Below are 12 crystals that contain platinum. For each, the table gives elastic constant C11, elastic constant C44 and maximum zone-centre phonon frequency without LO shift as calculated with PET-OMat-S in UPET.

| crystal | C11 (GPa) | C44 (GPa) | max. phonon at Γ, no LO shift (cm⁻¹) |
|---|---|---|---|
| FePt9 (P-6m2) | 303.3 | 26.02 | 270 |
| CrPtTe2 (P-3m1) | 113.7 | 10.02 | 183 |
| Fe4CoPt5 (P4/mmm) | 445.0 | 181.33 | 291 |
| Co5Ni2Pt3 (P3m1) | 371.9 | 30.33 | 291 |
| Al3CuAg3Pt (P4mm) | 107.0 | 48.06 | 269 |
| CoNi2Pt (R-3m) | 382.9 | 78.21 | 283 |
| MnFe2Ni5Pt2 (P4mm) | 297.1 | 101.56 | 266 |
| PtGeTeSe (P4/mmm) | 137.9 | 16.04 | 150 |
| Ag4Pt (Im-3m) | 64.3 | 46.25 | 219 |
| TiPtRuSi2 (I-4m2) | 263.9 | 41.54 | 566 |
| NiPtGe (P6_3/mmc) | 167.8 | 17.42 | 240 |
| SrPtSn3 (I4mm) | 88.2 | 13.81 | 174 |

Maximum zone-centre phonon frequency without LO shift ranges from 150 cm⁻¹ for PtGeTeSe to 566 cm⁻¹ for TiPtRuSi2. There is a tendency here. Crystals with a higher maximum zone-centre phonon frequency without LO shift usually have a higher elastic constant C11. Compare Ag4Pt with PtGeTeSe. Ag4Pt has the higher maximum zone-centre phonon frequency without LO shift (219 cm⁻¹ against 150 cm⁻¹), but its elastic constant C11 is lower (64.3 GPa against 137.9 GPa). The maximum zone-centre phonon frequency without LO shift is almost equal for Al3CuAg3Pt (269 cm⁻¹) and MnFe2Ni5Pt2 (266 cm⁻¹). The elastic constant C11 is not: 107.0 GPa against 297.1 GPa.